## Calculated maximum atomic spin moment and density of states near the Fermi level of films with (0001) faces

For 6 films with (0001) faces we ran PBE calculations in FLEUR. The table shows the resulting maximum atomic spin moment and density of states near the Fermi level. The crystal structures had been relaxed with PBEsol before these calculations.

| crystal | crystal structure | film | max. spin moment of an atom (μB) | DOS within 0.2 eV of the Fermi level (states/eV per atom) |
|---|---|---|---|---|
| FeCoPt(0001) | – | 12 Å, Pt at the surface | 2.659 | 0.762 |
| Mn3Sn(0001) | – | 8 Å, Mn at the surface | 2.643 | 1.058 |
| Co(0001) | P6_3/mmc | 6.0 Å | 1.803 | 1.251 |
| FeCoIr(0001) | – | 12 Å, Ir at the surface | 2.102 | 1.302 |
| CoRu(0001) | – | 9 Å, Co at the surface | 1.628 | 1.321 |
| Pr2O3(0001) | P-3m1 | 5.9 Å | 1.941 | 1.856 |

Among these crystals, FeCoPt(0001) has the largest maximum atomic spin moment (2.659 μB) and CoRu(0001) the smallest (1.628 μB). On the whole, a higher density of states near the Fermi level goes with a smaller maximum atomic spin moment in this table. Expect some exceptions. An example that breaks the pattern: FeCoIr(0001) (density of states near the Fermi level 1.302 states/eV per atom, maximum atomic spin moment 2.102 μB) and Co(0001) (density of states near the Fermi level 1.251 states/eV per atom, maximum atomic spin moment 1.803 μB). Although the density of states near the Fermi level of FeCoIr(0001) is higher, its maximum atomic spin moment is larger.